Overview of Fermi velocity and density of states near the Fermi level for crystals of space group P3m1

For 15 crystals of space group P3m1 we calculated the Fermi velocity and density of states near the Fermi level with PBEsol in GPAW, and the results are in the table below. The mean atomic mass is not a calculated result. It follows directly from the formula.

```json
[
  {"crystal": "Co2SO", "mean Fermi velocity (×10⁵ m/s)": 2.470, "mean atomic mass (u)": 41.48, "DOS within 0.2 eV of the Fermi level (states/eV per atom)": 0.868},
  {"crystal": "ZnCoSO", "mean Fermi velocity (×10⁵ m/s)": 1.415, "mean atomic mass (u)": 43.09, "DOS within 0.2 eV of the Fermi level (states/eV per atom)": 0.652},
  {"crystal": "TiNbC", "mean Fermi velocity (×10⁵ m/s)": 2.621, "mean atomic mass (u)": 50.93, "DOS within 0.2 eV of the Fermi level (states/eV per atom)": 0.970},
  {"crystal": "Nb2CN", "mean Fermi velocity (×10⁵ m/s)": 3.670, "mean atomic mass (u)": 52.96, "DOS within 0.2 eV of the Fermi level (states/eV per atom)": 0.687},
  {"crystal": "TaVN2", "mean Fermi velocity (×10⁵ m/s)": 2.594, "mean atomic mass (u)": 64.98, "DOS within 0.2 eV of the Fermi level (states/eV per atom)": 0.418},
  {"crystal": "Co2TeO", "mean Fermi velocity (×10⁵ m/s)": 1.900, "mean atomic mass (u)": 65.37, "DOS within 0.2 eV of the Fermi level (states/eV per atom)": 0.692},
  {"crystal": "ZnHgSeO", "mean Fermi velocity (×10⁵ m/s)": 2.707, "mean atomic mass (u)": 90.23, "DOS within 0.2 eV of the Fermi level (states/eV per atom)": 0.318},
  {"crystal": "MnSnBiN", "mean Fermi velocity (×10⁵ m/s)": 3.589, "mean atomic mass (u)": 99.16, "DOS within 0.2 eV of the Fermi level (states/eV per atom)": 0.543},
  {"crystal": "RhRu", "mean Fermi velocity (×10⁵ m/s)": 4.705, "mean atomic mass (u)": 101.99, "DOS within 0.2 eV of the Fermi level (states/eV per atom)": 1.056},
  {"crystal": "CoIrMo2", "mean Fermi velocity (×10⁵ m/s)": 3.507, "mean atomic mass (u)": 110.76, "DOS within 0.2 eV of the Fermi level (states/eV per atom)": 0.964},
  {"crystal": "ZnInNiBi", "mean Fermi velocity (×10⁵ m/s)": 8.130, "mean atomic mass (u)": 111.97, "DOS within 0.2 eV of the Fermi level (states/eV per atom)": 0.393},
  {"crystal": "CoCuSnBi", "mean Fermi velocity (×10⁵ m/s)": 4.949, "mean atomic mass (u)": 112.54, "DOS within 0.2 eV of the Fermi level (states/eV per atom)": 0.614},
  {"crystal": "TlAgSe2", "mean Fermi velocity (×10⁵ m/s)": 2.625, "mean atomic mass (u)": 117.55, "DOS within 0.2 eV of the Fermi level (states/eV per atom)": 0.270},
  {"crystal": "GeSn2Pb", "mean Fermi velocity (×10⁵ m/s)": 4.132, "mean atomic mass (u)": 129.31, "DOS within 0.2 eV of the Fermi level (states/eV per atom)": 0.205},
  {"crystal": "InCuAu2", "mean Fermi velocity (×10⁵ m/s)": 8.704, "mean atomic mass (u)": 143.08, "DOS within 0.2 eV of the Fermi level (states/eV per atom)": 0.271}
]
```

The highest Fermi velocity in the table belongs to InCuAu2 (8.704 ×10⁵ m/s), the lowest Fermi velocity to ZnCoSO (1.415 ×10⁵ m/s). There is a rough trend that the Fermi velocity is higher where the mean atomic mass is higher.

The trend breaks for TlAgSe2 and Nb2CN. TlAgSe2 has a mean atomic mass of 117.55 u and Nb2CN one of 52.96 u, yet the Fermi velocity is 2.625 ×10⁵ m/s for TlAgSe2 and 3.670 ×10⁵ m/s for Nb2CN, so lower for TlAgSe2. With a mean atomic mass of 111.97 u for ZnInNiBi and 112.54 u for CoCuSnBi, the two are almost equal there, yet the Fermi velocity is 8.130 ×10⁵ m/s against 4.949 ×10⁵ m/s. Averaged over the 4 crystals that contain oxygen, the Fermi velocity is 2.123 ×10⁵ m/s. For the rest it is 4.475 ×10⁵ m/s.